Results for films with (010) faces that contain phosphorus: mean nearest-neighbour distance and surface energy

Using UPET with PET-MAD-S 1.6, we calculated the mean nearest-neighbour distance and surface energy of 10 films with (010) faces that contain phosphorus. The table summarizes the values.

```
crystal          crystal structure    film  mean nearest-neighbour distance (Å)  surface energy (J/m²)
GaInAsP(010)                    Cm   4.1 Å                                2.387                   0.54
Al2In2As3P(010)                 Cm   6.1 Å                                2.453                   0.72
In3SbP2(010)                  Imm2   6.4 Å                                2.586                   0.74
Al3GaP4(010)                    Cm   3.9 Å                                2.289                   0.75
AlGa3PN3(010)                   Cm   8.3 Å                                1.944                   0.92
Al6SbAsP4(010)                  Cm  17.9 Å                                2.388                   0.97
Pd3P(010)                     Pnma   3.7 Å                                2.315                   1.51
RuP4(010)                      P-1  13.2 Å                                2.221                   1.59
OsP2(010)                     Pnnm   8.8 Å                                2.257                   2.20
TaNb3AsP3(010)                  Cm   5.0 Å                                2.467                   2.66
```

No consistent pattern links the mean nearest-neighbour distance to the surface energy here. Splitting the table by whether the crystals contain indium gives 3 crystals with a mean surface energy of 0.67 J/m², and a mean of 1.51 J/m² for the rest.